Crystals that contain fluorine and their computed band gap and density

For 16 crystals that contain fluorine I ran rev-vdW-DF2 calculations in VASP 6.6.1. The table shows the resulting band gap and density. I didn't compute the mean atomic mass. It is simply worked out from the formula.

```
crystal              band gap (eV)  density (g/cm³)  mean atomic mass (u)
Sb2I2F11 (C2)                  0.0             4.41                 47.09
CdSiF6 (P4/mmm)                0.0             3.04                 31.81
Pb2AsF (Pmmn)                  0.0             8.34                127.08
NiSiF6 (P4/mmm)                0.0             2.84                 25.10
CrSb2F12 (P-1)                 0.0             4.28                 34.90
AuBiF4 (Cmmm)                  0.4             6.95                 80.32
SiSnS2F2 (Pmn2_1)              1.1             3.36                 41.49
NiSb2F12 (P-1)                 1.4             4.49                 35.35
BaGeI2F2 (R-3m)                1.6             4.94                 83.63
BrF3 (Cmc2_1)                  2.0             3.62                 34.22
TiAs2O6F2 (P-3m1)              2.3             3.54                 30.15
Pb2OF2 (C2/m)                  2.9             7.62                 93.68
GeF2 (rutile)                  2.9             3.87                 36.88
Cs2CdCl2F2 (P4/mmm)            3.2             4.12                 69.59
SrClF (P4/nmm)                 5.8             3.99                 47.36
LiF (I4/mmm)                   6.9             2.08                 12.97
```

Pb2AsF has the highest density in the table at 8.34 g/cm³, and LiF has the lowest density at 2.08 g/cm³. Crystals with a higher density mostly have a higher mean atomic mass as well, though not in every case. I'd point to NiSb2F12 and SrClF as one exception. The density is 4.49 g/cm³ for NiSb2F12 and 3.99 g/cm³ for SrClF, while the mean atomic mass is 35.35 u for NiSb2F12 and 47.36 u for SrClF, so the mean atomic mass of NiSb2F12 is lower despite its higher density. The heavier atoms would make SrClF denser than NiSb2F12, but the extra room reverses that: 19.7 Å³ per atom for SrClF, against 13.1 Å³ for NiSb2F12.